This file holds density of states near the Fermi level and distance to the site's neighbours for 9 point defects in crystals that contain niobium. The values come from LDA calculations run in Quantum ESPRESSO 7.5.

```
crystal    crystal structure                             defect  DOS within 0.4 eV of the Fermi level (states/eV per atom)  mean distance to neighbours (Å)
Nb2CO                  P-62m                           5.56% Hf                                                      0.170                           2.1915
SrNbO3                P4/mbm          N-doped, cell of 30 atoms                                                      0.226                           1.9533
BaNbO3              P6_3/mmc         Cs-doped, cell of 30 atoms                                                      0.242                           2.9518
TiNbSi4                 F222                           16.7% Zr                                                      0.264                           2.8591
Nb2CS2                     –  Sb-doped, sheet, cell of 35 atoms                                                      0.293                           2.4541
Nb4O5               P4_2/nmc                              10% N                                                      0.351                           2.0910
Li2NbOsO6                 R3         Pd-doped, cell of 40 atoms                                                      0.471                           2.1041
NbSe2                      –                    7.14% As, sheet                                                      0.693                           2.5701
Nb                       bcc                           6.25% Mn                                                      1.142                           2.7328
```

Knowing the density of states near the Fermi level of a crystal here does not help predict its distance to the site's neighbours.